### Formation energy and density of states near the Fermi level of crystals that contain indium

Each row gives formation energy and density of states near the Fermi level for one of 8 crystals that contain indium. The numbers were calculated with r2SCAN, using the unnamed code.

| crystal | formation energy (eV/atom) | DOS within 0.2 eV of the Fermi level (states/eV per atom) |
|---|---|---|
| Ca3InO (Pm-3m) | −1.57 | 0.63 |
| Li2InSbSe4 (I-4m2) | −0.82 | 0.08 |
| InPd5 (P-62m) | −0.34 | 0.69 |
| Ga2In2Sb3As (R3m) | −0.21 | 0.05 |
| AlInAu6 (P4/mmm) | −0.14 | 0.30 |
| In4PN3 (P3m1) | −0.03 | 0.08 |
| In3AsN2 (I-4m2) | −0.02 | 0.14 |
| InCu5 (P-62m) | 0.02 | 0.29 |

InCu5 has the highest formation energy here (0.02 eV/atom). Ca3InO has the lowest (−1.57 eV/atom). Sorting by density of states near the Fermi level does not bring any clear order into the formation energy.